# Computed longitudinal speed of sound, volume per atom and transverse speed of sound across crystals of two elements

This table holds calculated longitudinal speed of sound, volume per atom and transverse speed of sound for 7 crystals of two elements. The method was r2SCAN, and the program was the unnamed code.

| crystal | longitudinal speed of sound (km/s) | volume per atom (Å³) | transverse speed of sound (km/s) |
|---|---|---|---|
| AlCu3 (Cu3Au type) | 5.4 | 12.1 | 2.650 |
| Cu3N (ReO3 type) | 5.4 | 13.6 | 2.564 |
| CoGe2 (I4/mcm) | 5.5 | 13.7 | 3.048 |
| SiSn (zinc blende) | 5.2 | 27.2 | 3.063 |
| LaAs (rock salt) | 4.6 | 29.8 | 2.714 |
| BiSb7 (R3m) | 3.0 | 32.5 | 1.765 |
| AcLa (P4/mmm) | 2.3 | 41.4 | 1.277 |

A larger volume per atom usually goes with a lower longitudinal speed of sound in this table. Compare CoGe2 and AlCu3. CoGe2 has the larger volume per atom, 13.7 Å³ against 12.1 Å³. Its longitudinal speed of sound, 5.5 km/s, is still higher than the 5.4 km/s of AlCu3.